**Calculated elastic constant C13, elastic constant C12, Young's modulus and minimum direct gap of crystals that contain arsenic**

Using PBE in CP2K 2026.2, I worked out the elastic constant C13, elastic constant C12, Young's modulus and minimum direct gap for 9 crystals that contain arsenic, and these calculated values make up the table below.

| crystal | structure | C13 (GPa) | C12 (GPa) | Young's modulus (GPa) | minimum direct gap (eV) |
|---|---|---|---|---|---|
| CaAs2O6 | P-31m | 45.06 | 102.1 | 153.67 | 3.195 |
| CdAs2O6 | P-31m | 60.57 | 119.7 | 144.25 | 1.821 |
| AlBSbAs | R3m | 30.17 | 35.0 | 130.29 | 1.182 |
| Al4AsP3 | R3m | 38.25 | 47.5 | 115.83 | 2.243 |
| Al3AsP2 | P3m1 | 36.89 | 46.0 | 114.61 | 2.343 |
| Ga4SbAs2P | I-42m | 39.89 | 39.1 | 95.41 | 0.158 |
| Al2InAs3 | P3m1 | 29.88 | 36.4 | 86.48 | 0.602 |
| AlAsO4 | I-4 | 18.70 | -9.6 | 44.58 | 4.196 |
| BaCa2AsP | P4mm | 20.40 | 9.6 | 25.90 | 1.843 |

No clear trend links the minimum direct gap to the elastic constant C13 in this set of results. The 3 crystals that contain oxygen have a mean minimum direct gap of 3.071 eV, whereas the others have a mean of 1.395 eV. Of the crystals in the table, AlAsO4 has the largest minimum direct gap (4.196 eV) and Ga4SbAs2P has the smallest minimum direct gap (0.158 eV).

Calculations of this kind do not show whether all of these crystals can actually be made, and some of them exist only on paper.